Using SevenNet 0.13.0, the distance to the site's neighbours, change in volume per atom and substitution energy of 7 tellurium-doped crystals that contain phosphorus were calculated with SevenNet-l3i5. The results are tabulated below.

```
crystal   crystal structure                      defect  mean distance to neighbours (Å)  change in volume (%)  substitution energy (eV)
GaInP2                 C2/m  Te-doped, cell of 36 atoms                           2.9992                 6.018                     -1.47
Na3P               P6_3/mmc  Te-doped, cell of 24 atoms                           3.2103                 3.593                     -1.42
ZnSnP2                P-4m2  Te-doped, cell of 32 atoms                           2.7771                 2.417                     -0.13
BaPtP                 P2_13  Te-doped, cell of 24 atoms                           2.9313                 4.502                     -0.04
MgGeP2                I-42d  Te-doped, cell of 32 atoms                           2.7445                 2.343                      0.00
Al2AsP                P-4m2  Te-doped, cell of 32 atoms                           2.6999                 2.589                      0.60
CsBa2PI2              P-6m2  Te-doped, cell of 24 atoms                           3.6379                -1.224                      0.89
```

Of the listed crystals, Te-doped CsBa2PI2 has the highest substitution energy, at 0.89 eV, and Te-doped GaInP2 the lowest, at -1.47 eV. Where the substitution energy is higher, the change in volume per atom is usually smaller. One exception is given by Te-doped BaPtP and Te-doped Na3P, with values of substitution energy of -0.04 eV and -1.42 eV and values of change in volume per atom of 4.502 % and 3.593 %. Here the crystal with the higher substitution energy, Te-doped BaPtP, has the larger change in volume per atom.

All defects are taken as neutral. Their energies refer to atoms exchanged with the pure elements.